# Crystals with the cubic perovskite structure, calculated band gaps

The band gaps of 12 crystals with the cubic perovskite structure in this table come from PBE calculations in GPAW. Structures had been relaxed with PBEsol before these calculations. The mean atomic mass follows directly from the composition and was not calculated.

| crystal | mean atomic mass (u) | band gap (eV) |
|---|---|---|
| MoPbO3 | 70.23 | 0.000 |
| CaVO3 | 27.80 | 0.000 |
| TiBiO3 | 60.97 | 0.000 |
| YCoS3 | 48.80 | 0.000 |
| BaFeO3 | 48.23 | 0.000 |
| TlSnF3 | 76.02 | 0.404 |
| BaTiO3 | 46.64 | 1.833 |
| CaTiO3 | 27.19 | 1.956 |
| PbZrO3 | 69.28 | 2.415 |
| BaZrO3 | 55.31 | 3.217 |
| LaAlO3 | 42.78 | 3.548 |
| CaHfO3 | 53.31 | 3.722 |

In this table the band gap and the mean atomic mass show no clear relation.